Calculated minimum direct gaps of crystals of two elements

Here we compare 16 crystals of two elements in terms of their minimum direct gaps. The values were computed with PBE, using Quantum ESPRESSO. These calculations start from structures previously relaxed with PBEsol. Unlike the other columns, the mean atomic mass is not calculated but read off from the formula.

<table>
<tr><th>crystal</th><th>structure</th><th>mean atomic mass (u)</th><th>minimum direct gap (eV)</th></tr>
<tr><td>CO2</td><td>P4_12_12</td><td>14.67</td><td>6.800</td></tr>
<tr><td>SiO2</td><td>P2_13</td><td>20.03</td><td>5.712</td></tr>
<tr><td>CaF2</td><td>fluorite</td><td>26.02</td><td>7.707</td></tr>
<tr><td>TiO2</td><td>I4_1/amd</td><td>26.62</td><td>2.482</td></tr>
<tr><td>Nb2O5</td><td>Pmmn</td><td>37.97</td><td>2.923</td></tr>
<tr><td>Y2O3</td><td>Ia-3</td><td>45.16</td><td>4.298</td></tr>
<tr><td>SiGe</td><td>P3m1</td><td>50.36</td><td>0.524</td></tr>
<tr><td>ZrS2</td><td>Pca2_1</td><td>51.78</td><td>1.171</td></tr>
<tr><td>ZrS2</td><td>P2_1/c</td><td>51.78</td><td>0.923</td></tr>
<tr><td>SiSn</td><td>R3m</td><td>73.40</td><td>0.440</td></tr>
<tr><td>SnS</td><td>Pnma</td><td>75.38</td><td>0.840</td></tr>
<tr><td>ZrSe2</td><td>P4_2/nmc</td><td>83.06</td><td>0.506</td></tr>
<tr><td>In2Se3</td><td>Imm2</td><td>93.31</td><td>0.274</td></tr>
<tr><td>B2Te5</td><td>I4/m</td><td>94.23</td><td>0.923</td></tr>
<tr><td>PtAs2</td><td>Pa-3</td><td>114.97</td><td>1.017</td></tr>
<tr><td>CdTe</td><td>zinc blende</td><td>120.00</td><td>0.778</td></tr>
</table>

Crystals with a larger minimum direct gap mostly show a lower mean atomic mass, even if a few do not follow this pattern. A counterexample is provided by PtAs2 and SiGe. With a minimum direct gap of 1.017 eV, PtAs2 lies above SiGe at 0.524 eV, but its mean atomic mass, at 114.97 u, is higher than the 50.36 u found for SiGe.

Of the crystals in the table, CaF2 has the largest minimum direct gap, at 7.707 eV, and In2Se3 the smallest, at 0.274 eV. A useful split is between the 5 crystals that contain oxygen and the others. The mean minimum direct gap is 4.443 eV for the former and 1.373 eV for the latter.